Below you will find 15 crystals that contain platinum. Their densities of states near the Fermi level were calculated with LDA, and GPAW was the program used. Before these calculations, the crystal structures had been relaxed with PBE. The mean atomic mass in the table is not a calculated result. It follows directly from the chemical formula.

\begin{tabular}{lrr}
\hline
crystal & DOS within 0.2 eV of the Fermi level (states/eV per atom) & mean atomic mass (u) \\
\hline
PdPt3 (Cu3Au type) & 1.897 & 172.9 \\
Hf2Pt3Ir3B2 (P4mm) & 0.388 & 154.1 \\
Ga2Pt3Sb2 (C2/m) & 0.366 & 138.3 \\
Pt4SiGe3 (Pm) & 0.261 & 128.3 \\
Zn3AlPt3Pb (Amm2) & 0.290 & 126.9 \\
FePtSb (P-62m) & 1.419 & 124.2 \\
Pt2SiGe (Pmn2\_1) & 0.250 & 122.7 \\
PdPtTe2Se2 (Pm) & 0.420 & 119.1 \\
Co2Ni2PdPt3 (Pmm2) & 1.502 & 115.9 \\
PtSi (Pnma) & 0.245 & 111.6 \\
Fe2CoPt (P2/m) & 1.123 & 91.4 \\
MnFeNiPt (Pmmm) & 1.283 & 91.1 \\
PdPtSi2 (P2\_1/m) & 0.267 & 89.4 \\
V3Pt (Pm-3n) & 1.411 & 87.0 \\
Ga4Ni3Pt (R3) & 0.325 & 81.3 \\
\hline
\end{tabular}

In this set of crystals, the mean atomic mass does not tell us much about the density of states near the Fermi level. The two show no clear connection. If we average separately, the 4 crystals that contain silicon reach a mean density of states near the Fermi level of 0.256 states/eV per atom, and the rest reach 0.948 states/eV per atom.